The table lists the formation energy and mean nearest-neighbour distance of 11 crystals that contain copper, all calculated with PBEsol in CP2K 2026.2.

| crystal | formation energy (eV/atom) | mean nearest-neighbour distance (Å) |
|---|---|---|
| InNiCu2 (P4/mmm) | -0.01 | 2.625 |
| Ti2Cu3Ag (P3m1) | 0.10 | 2.640 |
| Ba2CuAgO3 (Cm) | -1.57 | 2.068 |
| In2Cu2AgAu (P-6m2) | 0.08 | 2.672 |
| Al5Cu2Ru3 (P2/m) | -0.54 | 2.551 |
| BaCuO2 (Cmmm) | -1.60 | 2.159 |
| CuSn2 (fluorite) | 0.06 | 2.820 |
| Cu4PdSn (C2) | -0.02 | 2.617 |
| Cu3Bi2 (P-3m1) | 0.13 | 2.566 |
| Cu2ZnSnSe4 (I-4) | -0.33 | 2.439 |
| Al8Cu3Ag (C222) | -0.11 | 2.549 |

The mean nearest-neighbour distance and the formation energy tend to rise together: a larger mean nearest-neighbour distance usually comes with a higher formation energy. Compare CuSn2 with Cu3Bi2: a larger mean nearest-neighbour distance for CuSn2 (2.820 Å against 2.566 Å) comes with a lower formation energy (0.06 eV/atom against 0.13 eV/atom). Cu3Bi2 has the highest formation energy in the table, 0.13 eV/atom, and BaCuO2 has the lowest, at -1.60 eV/atom.